## A comparison of formation energy, band gap and mean nearest-neighbour distance across crystals of space group R-3m that contain thallium

For 9 crystals of space group R-3m that contain thallium, the formation energy, band gap and mean nearest-neighbour distance were calculated with r2SCAN using VASP, and the results are gathered in the following table.

| crystal | formation energy (eV/atom) | band gap (eV) | mean nearest-neighbour distance (Å) |
|---|---|---|---|
| Ca6MgTl | -0.108 | 0.00 | 3.4934 |
| YTlSe2 | -1.627 | 1.58 | 2.9908 |
| NaTlSe2 | -0.657 | 0.41 | 2.9010 |
| TlAgO2 | -0.586 | 0.00 | 2.1219 |
| MnTl4SnF12 | -2.448 | 2.81 | 2.1414 |
| NaTlS2 | -0.690 | 1.04 | 2.7708 |
| Tl2CdSe2O6 | -1.044 | 3.45 | 1.9832 |
| NaTlO2 | -1.252 | 1.05 | 2.3423 |
| InTlS2 | -0.701 | 0.98 | 2.7950 |

Each step down the group in the series NaTlO2 1.05 eV, NaTlS2 1.04 eV, NaTlSe2 0.41 eV brings a decrease in the band gap. In most cases, a crystal whose band gap is larger than that of another has the lower formation energy of the two, though some pairs depart from this pattern. The comparison between Tl2CdSe2O6 and YTlSe2 does not fit this picture. The band gap of Tl2CdSe2O6 is 3.45 eV, larger than the 1.58 eV of YTlSe2, but the formation energy of Tl2CdSe2O6 is higher, at -1.044 eV/atom compared with -1.627 eV/atom.